### Poisson's ratio and elastic constant C33 of crystals of space group P-3m1

The table lists 12 crystals of space group P-3m1 with their Poisson's ratio and elastic constant C33. All values were calculated with CHGNet 0.3.0 in the chgnet package.

```json
[
  {"crystal": "Pb3Te2Se", "Poisson's ratio": 0.4523, "C33 (GPa)": 35.0},
  {"crystal": "Li2SnO2", "Poisson's ratio": 0.3079, "C33 (GPa)": 141.6},
  {"crystal": "Tl2SnF6", "Poisson's ratio": 0.3335, "C33 (GPa)": 27.7},
  {"crystal": "W2MoO9", "Poisson's ratio": 0.2985, "C33 (GPa)": 254.9},
  {"crystal": "BaCd2As2", "Poisson's ratio": 0.4394, "C33 (GPa)": 38.1},
  {"crystal": "BaCd2Sb2", "Poisson's ratio": 0.4791, "C33 (GPa)": 13.3},
  {"crystal": "Rb2SnF6", "Poisson's ratio": 0.3059, "C33 (GPa)": 24.5},
  {"crystal": "MnNi2O3", "Poisson's ratio": 0.2933, "C33 (GPa)": 153.9},
  {"crystal": "MgBe2As2", "Poisson's ratio": 0.4298, "C33 (GPa)": 119.3},
  {"crystal": "MgBe2N2", "Poisson's ratio": 0.2713, "C33 (GPa)": 319.1},
  {"crystal": "BaCd2P2", "Poisson's ratio": 0.3657, "C33 (GPa)": 40.5},
  {"crystal": "La2O3", "Poisson's ratio": 0.4277, "C33 (GPa)": 133.8}
]
```

The highest Poisson's ratio belongs to BaCd2Sb2, with 0.4791. The lowest Poisson's ratio belongs to MgBe2N2, with 0.2713. Compare the elastic constant C33 with the Poisson's ratio. In most cases the crystal whose elastic constant C33 is higher has the lower Poisson's ratio. MgBe2As2 and Rb2SnF6 break the pattern. With 119.3 GPa against 24.5 GPa, MgBe2As2 has the higher elastic constant C33. Its Poisson's ratio of 0.4298 is higher than the 0.3059 of Rb2SnF6. The series BaCd2P2 0.3657, BaCd2As2 0.4394, BaCd2Sb2 0.4791 changes one element at a time, down a single group. The Poisson's ratio grows steadily along it. The mean Poisson's ratio is 0.4281 for the 3 crystals that contain cadmium, and 0.3467 for the rest.